We calculated the maximum gap near the Fermi level and substitution energy of 11 gallium-doped crystals with PBEsol as implemented in VASP 6.6.1, and the values are collected in the table.

```
crystal,crystal structure,defect,max. gap near the Fermi level (eV),substitution energy (eV)
ScAlO3,R32,"Ga-doped, cell of 40 atoms",4.245,2.8
ZrHfGe2O8,I-4,"Ga-doped, cell of 24 atoms",4.040,1.6
Mg2GeO4,spinel,"Ga-doped, cell of 56 atoms",3.200,2.0
CN,Pnnm,"Ga-doped, cell of 64 atoms",2.818,4.4
HfSnO4,Cmmm,"Ga-doped, cell of 24 atoms",2.432,7.4
HfSiSn2O8,Cmm2,"Ga-doped, cell of 48 atoms",2.139,1.2
SiC,P6_3mc,"Ga-doped, cell of 32 atoms",1.835,2.5
MgZn7O8,Amm2,"Ga-doped, cell of 32 atoms",0.752,-0.4
Mg2Cd3Te5,R3m,"Ga-doped, cell of 30 atoms",0.747,1.0
AlIn5AsP5,P3m1,"Ga-doped, cell of 48 atoms",0.394,0.4
Si3Ge,C2/m,"Ga-doped, cell of 32 atoms",0.329,0.5
```

The largest maximum gap near the Fermi level in the set belonged to Ga-doped ScAlO3, at 4.245 eV, while Ga-doped Si3Ge had the smallest maximum gap near the Fermi level, at 0.329 eV. When the crystals were compared pairwise, the one with the larger maximum gap near the Fermi level usually also had the higher substitution energy. The trend was broken by Ga-doped ZrHfGe2O8 and Ga-doped HfSnO4: although the maximum gap near the Fermi level was larger for Ga-doped ZrHfGe2O8 (4.040 eV) than for Ga-doped HfSnO4 (2.432 eV), the substitution energy of Ga-doped ZrHfGe2O8 was lower, at 1.6 eV against 7.4 eV. An additional deviation was observed between Ga-doped MgZn7O8 and Ga-doped Si3Ge. Compared with Ga-doped Si3Ge, Ga-doped MgZn7O8 showed a larger maximum gap near the Fermi level (0.752 eV against 0.329 eV), while its substitution energy was lower (−0.4 eV against 0.5 eV). Grouping the crystals showed that the 6 that contain oxygen had an average maximum gap near the Fermi level of 2.801 eV, while the remaining ones had an average of 1.225 eV. The defects carried no charge, and the pure elements served as the reference for exchanged atoms in their energies.